We computed the maximum atomic spin moment and maximum gap near the Fermi level of 7 point defects in crystals that contain oxygen with r2SCAN+rVV10 in VASP. The values are listed below. The geometries entering these calculations come from a prior relaxation with PBE+D3(BJ).

| crystal | crystal structure | defect | max. spin moment of an atom (μB) | max. gap near the Fermi level (eV) |
|---|---|---|---|---|
| InBrO | Pmmn | Cd-doped, cell of 24 atoms | 0.132 | 2.489 |
| Bi2BrClO2 | Imma | Pb-doped, cell of 24 atoms | 0.184 | 2.343 |
| SbOF | Pnma | Sb vacancy, cell of 23 atoms | 0.287 | 1.174 |
| ZrSnO4 | P-3m1 | P-doped, cell of 24 atoms | 0.298 | 1.702 |
| CdH2O2 | P-3m1 | 25% Ag | 0.488 | 0.832 |
| CuH2SO5 | P-1 | 10% N | 0.702 | 3.608 |
| CrAlCl2O2 | Pmm2 | 25% N | 2.644 | 1.574 |

The maximum atomic spin moment ranges from 0.132 μB for Cd-doped InBrO to 2.644 μB for CrAlCl2O2 with 25% N. No clear trend links the maximum gap near the Fermi level to the maximum atomic spin moment in this table.